The unnamed code was used with HSE06 to calculate substitution energy, change in volume per atom and gap between filled and empty levels. The calculations cover 11 point defects in crystals that contain zinc. The table below gives the results.

```json
[
  {"crystal": "ZnGeO3", "crystal structure": "R3c", "defect": "Ga-doped, cell of 40 atoms", "substitution energy (eV)": 0.9, "change in volume (%)": 2.02, "gap between filled and empty levels (eV)": 0.00},
  {"crystal": "Mg2Zn2HgSe5", "crystal structure": "I-4m2", "defect": "I-doped, cell of 50 atoms", "substitution energy (eV)": 1.9, "change in volume (%)": 2.27, "gap between filled and empty levels (eV)": 0.00},
  {"crystal": "Ba2ZnAsN", "crystal structure": "P2_1/m", "defect": "In-doped, cell of 40 atoms", "substitution energy (eV)": 1.1, "change in volume (%)": 1.14, "gap between filled and empty levels (eV)": 0.00},
  {"crystal": "Zn2AlCuTe4", "crystal structure": "I-42m", "defect": "Sn-doped, cell of 40 atoms", "substitution energy (eV)": 1.8, "change in volume (%)": 1.72, "gap between filled and empty levels (eV)": 0.42},
  {"crystal": "Ca3Zn2Cu2P4", "crystal structure": "P-3m1", "defect": "Sb-doped, cell of 33 atoms", "substitution energy (eV)": 0.9, "change in volume (%)": 2.70, "gap between filled and empty levels (eV)": 0.61},
  {"crystal": "ZnSiN2", "crystal structure": "Pna2_1", "defect": "Sb-doped, cell of 32 atoms", "substitution energy (eV)": 6.7, "change in volume (%)": 3.98, "gap between filled and empty levels (eV)": 0.86},
  {"crystal": "ZnSe", "crystal structure": "wurtzite", "defect": "Sn-doped, cell of 36 atoms", "substitution energy (eV)": 2.3, "change in volume (%)": 2.92, "gap between filled and empty levels (eV)": 1.23},
  {"crystal": "ZnS", "crystal structure": "wurtzite", "defect": "Mo-doped, cell of 36 atoms", "substitution energy (eV)": 3.6, "change in volume (%)": 0.49, "gap between filled and empty levels (eV)": 1.39},
  {"crystal": "Cu2ZnSnS4", "crystal structure": "I-42m", "defect": "Ti-doped, cell of 40 atoms", "substitution energy (eV)": -2.4, "change in volume (%)": -0.97, "gap between filled and empty levels (eV)": 1.60},
  {"crystal": "ZnCu2SiS4", "crystal structure": "Pmn2_1", "defect": "Ge-doped, cell of 32 atoms", "substitution energy (eV)": 1.0, "change in volume (%)": 0.84, "gap between filled and empty levels (eV)": 2.36},
  {"crystal": "Zn2PN3", "crystal structure": "Cmc2_1", "defect": "Sb-doped, cell of 36 atoms", "substitution energy (eV)": 5.8, "change in volume (%)": 6.86, "gap between filled and empty levels (eV)": 2.49}
]
```

Consider the 3 crystals that contain sulfur. Their gap between filled and empty levels averages 1.78 eV. The remaining crystals average 0.70 eV. Knowing the gap between filled and empty levels of a crystal in this table says little about its substitution energy.

Each defect is neutral. Its energy is computed for exchange of atoms with the pure elements.